## Calculated maximum shift of a host atom, outward shift of the neighbours and defect formation energy for tellurium vacancies

Calculations with PBE+D3(BJ) in the unnamed plane-wave code gave maximum shift of a host atom, outward shift of the neighbours and defect formation energy for 18 tellurium vacancies, as tabulated below.

| crystal | crystal structure | defect | max. shift of a host atom (Å) | mean outward shift of neighbours (Å) | defect formation energy (eV) |
|---|---|---|---|---|---|
| Ga3InTe2Se2 | P3m1 | Te vacancy (next to 3 Ga), cell of 31 atoms | 0.248 | -0.236 | 2.45 |
| Sb4Te3Se3 | C2/m | Te vacancy (6-fold site), cell of 29 atoms | 0.291 | -0.196 | 1.61 |
| BiSb3Te5Se | Cm | Te vacancy (site 2 of 5), cell of 29 atoms | 0.193 | -0.177 | 1.65 |
| Bi2Te3 | R-3m | Te vacancy (3-fold site), cell of 34 atoms | 0.203 | -0.168 | 1.71 |
| Bi3Te2Se | P3m1 | Te vacancy (site 4 of 4), cell of 35 atoms | 0.320 | -0.168 | 1.91 |
| Bi3SbTe6 | Pm | Te vacancy (site 2 of 6), cell of 29 atoms | 0.265 | -0.138 | 1.92 |
| Sb2Te3 | R-3m | Te vacancy (6-fold site), cell of 34 atoms | 0.160 | -0.135 | 1.97 |
| BaZrTe6 | Amm2 | Te vacancy (site 1 of 6), cell of 31 atoms | 0.283 | -0.122 | 0.29 |
| InSb3Te6 | R3m | Te vacancy (site 5 of 6), cell of 29 atoms | 0.137 | -0.113 | 1.59 |
| TaW3Te2S6 | P3m1 | Te vacancy (next to 3 W), cell of 35 atoms | 0.098 | -0.077 | 1.54 |
| MoTe2 | P2_1/m | Te vacancy (site 1 of 4), cell of 23 atoms | 0.252 | -0.049 | 2.72 |
| InBi4SbTe9 | P1 | Te vacancy (site 4 of 9), cell of 29 atoms | 0.150 | -0.014 | 1.48 |
| VGaTe4 | P2/m | Te vacancy (next to 2 Ga and 1 V), cell of 23 atoms | 0.245 | 0.056 | 1.11 |
| WMoTe4 | P2_1/m | Te vacancy (site 4 of 4), cell of 23 atoms | 0.141 | 0.094 | 2.34 |
| W2Mo2Te7Se | Pm | Te vacancy (site 6 of 7), cell of 23 atoms | 0.145 | 0.114 | 2.39 |
| NbWTeSe3 | P3m1 | Te vacancy, cell of 23 atoms | 0.285 | 0.146 | 1.71 |
| Zr2TeS3 | P3m1 | Te vacancy, cell of 23 atoms | 0.624 | 0.222 | 1.33 |
| ZrTi2SnTe8 | P2/m | Te vacancy (next to 2 Ti and 1 Zr), cell of 23 atoms | 0.448 | 0.415 | 1.90 |

In this table, outward shift of the neighbours and defect formation energy show no clear relation. Values of outward shift of the neighbours range from -0.236 Å for the Te vacancy in Ga3InTe2Se2 to 0.415 Å for the Te vacancy in ZrTi2SnTe8.